**Crystals of space group Pmn2_1 compared by mean nearest-neighbour distance and density**

For 10 crystals of space group Pmn2_1, the mean nearest-neighbour distance and density listed here come from calculations with PBE, carried out in VASP 6.6.1. Unlike the other columns, the mean atomic mass needs no calculation of this kind, since it comes straight from the formula.

| crystal | mean nearest-neighbour distance (Å) | density (g/cm³) | mean atomic mass (u) |
|---|---|---|---|
| CaMgB8 | 1.88 | 2.659 | 15 |
| GeSnO4 | 1.96 | 6.335 | 43 |
| Nb2VN3 | 2.16 | 7.544 | 46 |
| VMo2N3 | 2.12 | 8.132 | 47 |
| AlCoCuAs | 2.36 | 6.665 | 56 |
| Ga2AsN | 2.11 | 5.575 | 57 |
| NiPtSi2 | 2.37 | 9.271 | 77 |
| GaCoAgSb | 2.53 | 8.479 | 90 |
| CdHgS2 | 2.58 | 5.893 | 94 |
| Cs2InAuI6 | 3.06 | 4.771 | 134 |

Of all the crystals listed, Cs2InAuI6 has the largest mean nearest-neighbour distance, namely 3.06 Å, and CaMgB8 the smallest, namely 1.88 Å. There is a general trend linking the two properties. Crystals whose mean nearest-neighbour distance is larger mostly have a mean atomic mass that is higher too. The trend does not always hold. Nb2VN3 has a larger mean nearest-neighbour distance than Ga2AsN (2.16 Å against 2.11 Å), yet its mean atomic mass is lower: 46 u compared with 57 u.